Computed values for crystals that contain gallium: bulk modulus, density and minimum optical phonon frequency

The following table contains the bulk modulus, density and minimum optical phonon frequency of 14 crystals that contain gallium. None of the values are measured. They were obtained from calculations with MACE-MPA-0 in MACE. The mean atomic mass is not a result of the calculations. It follows directly from the chemical formula.

| crystal | structure | bulk modulus (GPa) | density (g/cm³) | mean atomic mass (u) | min. optical phonon at Γ (cm⁻¹) |
|---|---|---|---|---|---|
| GaAlAs2 | P-4m2 | 74 | 4.35 | 61.6 | 93 |
| Ga4In2Au3 | P-3m1 | 61 | 9.39 | 122.2 | 26 |
| GaInAu2O4 | C2/m | 112 | 9.49 | 80.3 | 44 |
| GaCuS2 | P6_3/mmc | 71 | 4.18 | 49.3 | 21 |
| Ga5SbP4 | I-4 | 74 | 4.41 | 59.4 | 88 |
| GaInAsN | R3m | 73 | 5.82 | 68.4 | 66 |
| Ga3BiAsP | Imm2 | 56 | 5.70 | 87.3 | 50 |
| Ga2Ni6B | P-62m | 171 | 8.50 | 55.8 | 88 |
| ZnGaAu | half-Heusler | 71 | 9.54 | 110.7 | 130 |
| MgGa2N2 | R-3m | 85 | 5.34 | 38.4 | 72 |
| Ga2HgPb2O6 | R-3m | 45 | 7.27 | 77.3 | -111 |
| AlGaW6 | Pm-3 | 289 | 16.02 | 150.0 | 101 |
| ZrZn2Ga | P4/mmm | 117 | 7.19 | 72.9 | 109 |
| GaIn10Sn | C2 | 34 | 6.93 | 111.4 | 21 |

The bulk modulus and the minimum optical phonon frequency tend to rise together: most crystals with a higher bulk modulus also have a higher minimum optical phonon frequency. A case that does not fit is that of GaInAu2O4 and ZnGaAu. The bulk modulus is 112 GPa for GaInAu2O4 and 71 GPa for ZnGaAu, and the minimum optical phonon frequency is 44 cm⁻¹ and 130 cm⁻¹, so the crystal with the higher bulk modulus here has the lower minimum optical phonon frequency. The values of bulk modulus span the interval between GaIn10Sn, at 34 GPa, and AlGaW6, at 289 GPa.

By convention, the table gives imaginary phonon frequencies as negative values. When a structure has an imaginary frequency, it is not stable in that form. These calculations say nothing about whether every crystal listed can actually be made, and some exist only on paper.